The following 11 films that contain gallium were calculated with PBEsol. The program was the unnamed code. The table shows their density of states near the Fermi level, surface energy and work function.

| crystal | crystal structure | film | DOS within 0.2 eV of the Fermi level (states/eV per atom) | surface energy (J/m²) | work function (eV) |
|---|---|---|---|---|---|
| GaAl3As4(11-20) | P-3m1 | 3.7 Å | 0.32 | 0.36 | 5.5 |
| GaInP2(11-20) | R-3m | 7.5 Å | 0.33 | 0.64 | 4.9 |
| Ga2Au(111) | antifluorite | 7.0 Å | 0.41 | 0.77 | 4.2 |
| La2GaIn(110) | P4/mmm | 8.0 Å | 1.05 | 0.94 | 3.4 |
| SrZnGaPt(11-20) | R3m | 10.9 Å | 0.54 | 1.00 | 3.6 |
| ThGa4Co(110) | Cmcm | 11.9 Å | 0.50 | 1.49 | 3.7 |
| Ga3Ir(100) | P4_2/mnm | 9.7 Å | 0.41 | 1.61 | 4.8 |
| ZnGaCuIr(100) | I-4m2 | 7.6 Å | 0.40 | 1.69 | 4.6 |
| Zr2Ga(101) | I4/mcm | 6.3 Å | 1.05 | 1.89 | 3.7 |
| Ti2Ga(10-10) | P6_3/mmc | 3.9 Å | 2.07 | 2.32 | 4.0 |
| AlGaNi4Re2(100) | C2/m | 7.1 Å | 1.34 | 2.55 | 4.8 |

Crystals with a higher surface energy tend to have a higher density of states near the Fermi level as well. The rule is not strict. Compare ZnGaCuIr(100) and La2GaIn(110). The surface energy of ZnGaCuIr(100) is higher, at 1.69 J/m² against 0.94 J/m². Yet its density of states near the Fermi level is lower: 0.40 states/eV per atom against 1.05 states/eV per atom. At the top of the range lies Ti2Ga(10-10), with a density of states near the Fermi level of 2.07 states/eV per atom. At the bottom lies GaAl3As4(11-20), with 0.32 states/eV per atom.